I calculated the change in volume per atom and distance to the site's neighbours of 9 phosphorus-doped crystals with PET-OMat-S, using UPET, and the values are collected in the table below.

| crystal | crystal structure | defect | change in volume (%) | mean distance to neighbours (Å) |
|---|---|---|---|---|
| LiAsF6 | R-3 | P-doped, cell of 32 atoms | -1.7 | 1.639 |
| GeN2 | Pa-3 | P-doped, cell of 24 atoms | -1.8 | 1.939 |
| BaLa2PdO5 | P4/mbm | P-doped, cell of 36 atoms | 3.4 | 2.188 |
| ZnO | P4_2/mnm | P-doped, +3% biaxial strain in the (001) plane, cell of 32 atoms | 2.5 | 2.259 |
| TiSiC2 | P3m1 | P-doped, cell of 36 atoms | 3.2 | 2.281 |
| Si5Ge6Sn | Pm | P-doped, cell of 24 atoms | -1.0 | 2.414 |
| Ge3Sn | P3m1 | P-doped, cell of 36 atoms | -0.2 | 2.494 |
| Cd3Se2S | Cm | P-doped, cell of 36 atoms | 0.1 | 2.505 |
| Cd2SO | Cmmm | P-doped, +0.5% biaxial strain in the (110) plane, cell of 32 atoms | 0.5 | 2.559 |

There is no pattern I can make out linking distance to the site's neighbours to change in volume per atom for these crystals. P-doped Cd2SO comes out on top in distance to the site's neighbours at 2.559 Å, while P-doped LiAsF6 sits at the bottom with 1.639 Å.